Crystals of space group P312 and their lattice parameter a, Poisson's ratio and elastic constant C13

Table entries give the lattice parameter a, Poisson's ratio and elastic constant C13 for 7 crystals of space group P312. These values come from PET-OMAD-S calculations carried out in UPET.

```
crystal,a (Å),Poisson's ratio,C13 (GPa)
LiPdClO6,4.823,0.33,15.78
LiPtClO6,4.865,0.34,19.36
TiAl7Rh3W,4.843,0.32,81.62
NbAl7Rh3W,4.867,0.32,89.60
TaAl7Rh3W,4.859,0.32,92.87
Ta6CN2,5.297,0.28,188.61
ZrHfMo4N6,5.015,0.26,201.74
```

The Poisson's ratio and the elastic constant C13 tend to move in opposite directions. The tendency does not hold for LiPtClO6 and LiPdClO6: LiPtClO6 has the higher Poisson's ratio, 0.34 against 0.33, but a higher elastic constant C13, 19.36 GPa against 15.78 GPa. The elastic constant C13 ranges from 15.78 GPa for LiPdClO6 to 201.74 GPa for ZrHfMo4N6.